### Point defects in crystals that contain silicon compared by maximum atomic spin moment and maximum gap near the Fermi level

Calculations with PBE+D3(BJ) in VASP provided the maximum atomic spin moment and maximum gap near the Fermi level of 11 point defects in crystals that contain silicon, which are summarized in the table below. Structural relaxation had been done separately, with PBEsol, prior to the calculations reported here.

```
crystal    crystal structure                                      defect  max. spin moment of an atom (μB)  max. gap near the Fermi level (eV)
Si2GeN4               P2_1/m  Si vacancy (site 2 of 2), cell of 41 atoms                             0.717                                2.91
SiGe5N8                   Pm  Ge vacancy (site 3 of 5), cell of 27 atoms                             0.673                                1.66
SiO2                  P3_221                                     16.7% N                             0.545                                4.07
SiGeO4                  Cmmm                   N-doped, cell of 24 atoms                             0.533                                2.23
Mg2SiGeO6                 R3                Ge vacancy, cell of 39 atoms                             0.472                                3.80
Si3Ge3N8                  C2  Ge vacancy (site 2 of 2), cell of 27 atoms                             0.466                                2.14
Si3CO8                    C2            H interstitial, cell of 25 atoms                             0.397                                2.86
SiBi12O20                I23                   N-doped, cell of 33 atoms                             0.393                                2.06
Si3N4                   P31c                   O-doped, cell of 28 atoms                             0.293                                2.42
Si5GeN8                   Pm   N vacancy (site 2 of 8), cell of 27 atoms                             0.209                                1.59
SiGeN2O                   Cm                                      25% Al                             0.184                                3.08
```

For these crystals, knowing the maximum atomic spin moment says little about the maximum gap near the Fermi level.